Calculated mean nearest-neighbour distance, transverse speed of sound and minimum direct gap of crystals of space group P-4m2

This table presents the mean nearest-neighbour distance, transverse speed of sound and minimum direct gap of 10 crystals of space group P-4m2. The values were computed with PBEsol using VASP 6.6.1. The mean atomic mass is not a result of the calculations but follows directly from the chemical formula.

| crystal | mean atomic mass (u) | mean nearest-neighbour distance (Å) | transverse speed of sound (km/s) | minimum direct gap (eV) |
|---|---|---|---|---|
| CuAgI2 | 106 | 2.637 | 1.31 | 1.0 |
| MgHgS2 | 72 | 2.472 | 1.82 | 1.1 |
| NaHfCuN2 | 59 | 2.192 | 2.47 | 0.9 |
| Ga2SbP | 73 | 2.458 | 2.78 | 0.3 |
| Al2SbP | 52 | 2.473 | 3.20 | 0.5 |
| Al4As3P | 45 | 2.430 | 3.47 | 1.3 |
| ScAlGa2N4 | 33 | 1.955 | 3.87 | 2.5 |
| Si11Sn | 36 | 2.378 | 4.47 | 0.2 |
| B2SbP | 44 | 2.065 | 4.72 | 0.6 |
| AlB3P4 | 23 | 2.030 | 6.10 | 0.4 |

As a rule, those crystals whose mean atomic mass is higher have a transverse speed of sound that is lower. Not every crystal fits. B2SbP has a higher mean atomic mass than ScAlGa2N4 (44 u against 33 u), but a higher transverse speed of sound (4.72 km/s against 3.87 km/s).